Density, Debye temperature and mean nearest-neighbour distance across a set of crystals of space group P422

For 6 crystals of space group P422, the table gives density, Debye temperature and mean nearest-neighbour distance as calculated with PBEsol in the unnamed plane-wave code.

| crystal | density (g/cm³) | elastic Debye temperature (K) | mean nearest-neighbour distance (Å) |
|---|---|---|---|
| Th8Cd3Cu | 11.424 | 175.46 | 3.0353 |
| Th8CdCu3 | 11.806 | 187.18 | 2.9599 |
| Ta8NiPt3 | 17.234 | 321.72 | 2.6096 |
| Ta8Ni3Pt | 15.989 | 327.01 | 2.5423 |
| Ta8B3C | 15.646 | 469.31 | 2.4299 |
| Ta8BC3 | 16.086 | 443.80 | 2.3954 |

With 469.31 K, Ta8B3C has the highest Debye temperature in the table, while Th8Cd3Cu has the lowest, 175.46 K. In most cases, the Debye temperature is lower where the mean nearest-neighbour distance is larger. Compare Ta8B3C with Ta8BC3: Ta8B3C has the larger mean nearest-neighbour distance, 2.4299 Å against 2.3954 Å, and still its Debye temperature (469.31 K) is higher than that of Ta8BC3 (443.80 K).